Each of the 8 sulfur-doped crystals in the table was calculated with GFN1-xTB in tblite, and the table gives the resulting distance to the site's neighbours and change in volume per atom.

```
crystal     crystal structure                                                               defect  mean distance to neighbours (Å)  change in volume (%)
B6PN5                      Cm                                            S-doped, cell of 36 atoms                             1.85                 5.615
TiN                    I4/mmm  S-doped, −0.75% biaxial strain in the (001) plane, cell of 32 atoms                             2.30                 2.566
Ti8CN3                   Cmmm                                            S-doped, cell of 24 atoms                             2.32                 5.367
AlGa2As3               Cmc2_1                                            S-doped, cell of 24 atoms                             2.41                 0.928
Al3Ga3AsP5               Pmm2                                            S-doped, cell of 24 atoms                             2.46                 1.405
Al5GaAs6                 Pmm2                                            S-doped, cell of 48 atoms                             2.46                 0.869
GaAlAs2                    Cm                                            S-doped, cell of 32 atoms                             2.48                 0.753
GaAlP2                  P-4m2                                            S-doped, cell of 32 atoms                             2.48                 1.538
```

The largest change in volume per atom in the table belongs to S-doped B6PN5 (5.615 %), the smallest to S-doped GaAlAs2 (0.753 %). As a rule, though not without exceptions, the change in volume per atom is smaller for crystals whose distance to the site's neighbours is larger.

A departure from this pattern is seen for S-doped GaAlP2 and S-doped AlGa2As3. Their distances to the site's neighbours are 2.48 Å and 2.41 Å, so S-doped GaAlP2 has the larger distance to the site's neighbours, but the changes in volume per atom are 1.538 % and 0.928 %, so the change in volume per atom of S-doped GaAlP2 is larger. With distances to the site's neighbours of 2.30 Å and 2.32 Å, S-doped TiN and S-doped Ti8CN3 are almost alike in this respect, but the change in volume per atom is 2.566 % for S-doped TiN and 5.367 % for S-doped Ti8CN3.